Density and volume per atom across crystals of space group Pmn2_1, calculated values

This memo covers 9 crystals of space group Pmn2_1. For each one the table gives the density and volume per atom, calculated with LDA in CP2K.

| crystal | density (g/cm³) | volume per atom (Å³) |
|---|---|---|
| GaAlSb2 | 5.03 | 28.1 |
| CoCuSb6 | 7.73 | 22.9 |
| GaAlAs2 | 4.60 | 22.3 |
| Zr2SiPb | 8.64 | 20.1 |
| GaAlP2 | 3.32 | 19.9 |
| AlGaPN | 3.96 | 14.8 |
| Si3C | 2.80 | 14.3 |
| Ni4SiGe3 | 8.07 | 12.4 |
| GaAlN2 | 4.84 | 10.7 |

No crystal in the table exceeds Zr2SiPb in density (8.64 g/cm³), and none falls below Si3C (2.80 g/cm³). Within this table, the density does not follow the volume per atom in either direction.

For reference: density equals mean atomic mass divided by volume per atom, times 1.6605 to get g/cm³ when the mass is in u and the volume in Å³. Averaged over the 5 crystals that contain gallium, the density is 4.35 g/cm³, against 6.81 g/cm³ for the rest. Volumes from LDA are usually a little smaller than measured, so the densities here are likely slightly high.